Formation energy and maximum zone-centre phonon frequency without LO shift in a set of crystals of space group Pmm2

Below are 12 crystals of space group Pmm2. Their formation energy and maximum zone-centre phonon frequency without LO shift come from MACE-MPA-0 calculations carried out in MACE.

```
crystal    formation energy (eV/atom)  max. phonon at Γ, no LO shift (cm⁻¹)
ZrHfTi2S8                      −1.269                                 306.9
KScTi2O6                       −3.107                                 764.9
Sn4TeO7                        −1.423                                 639.0
Hf3TiS8                        −1.397                                 364.1
InSbAsP                         0.041                                 157.9
CsLuHf2O6                      −3.325                                 700.1
MgNiPI                         −0.344                                 310.5
Ca2ZnCdO4                      −2.167                                 478.0
Ti2CuPd                        −0.298                                 231.9
CoNiPd2                         0.039                                 221.6
Zr4SO7                         −3.152                                 612.7
ZrNb3O8                        −2.674                                 697.2
```

Of all entries, KScTi2O6 has the highest maximum zone-centre phonon frequency without LO shift (764.9 cm⁻¹) and InSbAsP has the lowest (157.9 cm⁻¹). Comparing any two crystals, the one with the higher formation energy usually has the lower maximum zone-centre phonon frequency without LO shift. The tendency does not hold for ZrNb3O8 and Zr4SO7. Although ZrNb3O8 has the higher formation energy, −2.674 eV/atom compared with −3.152 eV/atom, its maximum zone-centre phonon frequency without LO shift of 697.2 cm⁻¹ is higher than the 612.7 cm⁻¹ of Zr4SO7.